# Results for crystals that contain bromine: band gaps

I ran r2SCAN+rVV10 calculations in VASP for 7 crystals that contain bromine, and the table gives the resulting band gaps. Before these calculations, the structures were relaxed with a different method, PBE+D3(BJ). For clarity, the mean atomic mass is derived from the formula and is not a calculated result.

```
crystal	band gap (eV)	mean atomic mass (u)
Cd2SbBr (P3m1)	0.000	106.62
YTaBr8 (P2)	1.640	90.91
AgAuIBr (P3m1)	0.505	127.91
HgIBr (P-4m2)	1.135	135.80
SbBr4 (Cmmm)	0.000	88.28
ZrPbBr2O2 (P4mm)	2.143	81.70
ZrBr (R-3m)	0.000	85.56
```

In this set of crystals, the mean atomic mass and the band gap do not appear to be related in any clear way.